**Table of elastic constant C12 and maximum zone-centre phonon frequency without LO shift for crystals that contain cobalt**

For 8 crystals that contain cobalt, the elastic constant C12 and maximum zone-centre phonon frequency without LO shift were calculated at the PET-OMat-S level using UPET 0.3.1. The results are collected in the following table. The mean atomic mass is not a result of the calculations. It follows directly from the chemical formula.

| crystal | structure | mean atomic mass (u) | C12 (GPa) | max. phonon at Γ, no LO shift (cm⁻¹) |
|---|---|---|---|---|
| ZrCo3P2 | P6/mmm | 55.0 | 121.91 | 410 |
| ZrCo6SiGe5 | P6mm | 64.3 | 94.08 | 404 |
| Mn3Co3AsP2 | P-62m | 53.2 | 105.00 | 401 |
| TaCo4W | F-43m | 100.1 | 163.93 | 376 |
| MnFeCo2Ni4 | P-4m2 | 57.9 | 136.08 | 280 |
| Fe4Co3Ni | I4/mmm | 57.4 | 56.10 | 273 |
| CoNiW4 | R-3m | 142.2 | 246.87 | 227 |
| CoPt | CsCl type | 127.0 | 232.30 | 187 |

Crystals with a higher elastic constant C12 tend to have a higher mean atomic mass as well. Compare ZrCo3P2 and ZrCo6SiGe5: the elastic constant C12 is 121.91 GPa for ZrCo3P2 and 94.08 GPa for ZrCo6SiGe5, so ZrCo3P2 has the higher elastic constant C12. Its mean atomic mass, however, is lower: 55.0 u against 64.3 u. A further exception is Mn3Co3AsP2. Its elastic constant C12 is higher than that of Fe4Co3Ni (105.00 GPa against 56.10 GPa), yet its mean atomic mass is lower (53.2 u against 57.4 u). The elastic constant C12 is highest for CoNiW4 and lowest for Fe4Co3Ni, at 246.87 GPa and 56.10 GPa respectively.